### Change in volume per atom, substitution energy and distance to the site's neighbours for a set of point defects in crystals that contain sulfur

In the table below are the change in volume per atom, substitution energy and distance to the site's neighbours of 10 point defects in crystals that contain sulfur. These values were not taken from elsewhere but calculated by us with PBEsol in the unnamed code.

| crystal | crystal structure | defect | change in volume (%) | substitution energy (eV) | mean distance to neighbours (Å) |
|---|---|---|---|---|---|
| Cu3AsS4 | Pmn2_1 | N-doped, cell of 32 atoms | -3.1 | 1.7 | 1.92 |
| TiNbS4 | Cmmm | N-doped, cell of 24 atoms | -1.7 | 0.9 | 1.99 |
| ZnS | P6_3mc | Ga-doped, cell of 32 atoms | 1.4 | 1.6 | 2.42 |
| SiS2 | I-42d | Ge-doped, cell of 48 atoms | 0.5 | 1.0 | 2.23 |
| Zn7TeSe2S4 | R3m | Bi-doped, cell of 42 atoms | 2.2 | 2.7 | 2.85 |
| CaSO4 | Cmcm | In-doped, cell of 48 atoms | 1.0 | 6.2 | 2.50 |
| GaInS2 | Pmn2_1 | P-doped, cell of 32 atoms | -1.8 | 1.9 | 2.43 |
| MgIn2S4 | spinel | Ag-doped, cell of 28 atoms | -0.2 | 3.3 | 2.47 |
| Zn5Cd2Se2S5 | R3m | Cl-doped, cell of 42 atoms | 1.2 | 0.9 | 2.64 |
| Cu2GeTeS2 | Imm2 | P-doped, cell of 30 atoms | 0.0 | 0.9 | 2.24 |

As the change in volume per atom becomes larger, the distance to the site's neighbours generally becomes larger as well, though a few crystals may depart from this pattern. The comparison between Ge-doped SiS2 and P-doped GaInS2 runs the other way. Although the change in volume per atom of Ge-doped SiS2 is larger, at 0.5 % against -1.8 %, its distance to the site's neighbours is smaller, at 2.23 Å against 2.43 Å. The largest distance to the site's neighbours in the table belongs to Bi-doped Zn7TeSe2S4 (2.85 Å), and the smallest to N-doped Cu3AsS4 (1.92 Å).

All defects considered here are neutral, with energies given for atoms exchanged with the pure elements.